The table below lists the lattice parameter a and lattice parameter b of 6 crystals of space group Cm that contain silicon, which I calculated with revPBE in SIESTA 5.4.2.

| crystal | a (Å) | b (Å) |
|---|---|---|
| MgZnSi2O6 | 11.9810 | 2.8895 |
| TiTaSiGe | 8.9680 | 3.5906 |
| HfSi5Ge5C | 12.8435 | 3.9462 |
| Si5Ge5SnC | 12.9543 | 3.9495 |
| ZrSi5Ge5C | 12.4101 | 3.9628 |
| Sr2ZnPdSi6 | 10.9443 | 4.4490 |

If there is a connection between lattice parameter b and lattice parameter a in these crystals, the table does not show it clearly. Of the crystals in the table, 3 contain carbon. Their mean lattice parameter a is 12.7360 Å, against 10.6311 Å for the remaining ones.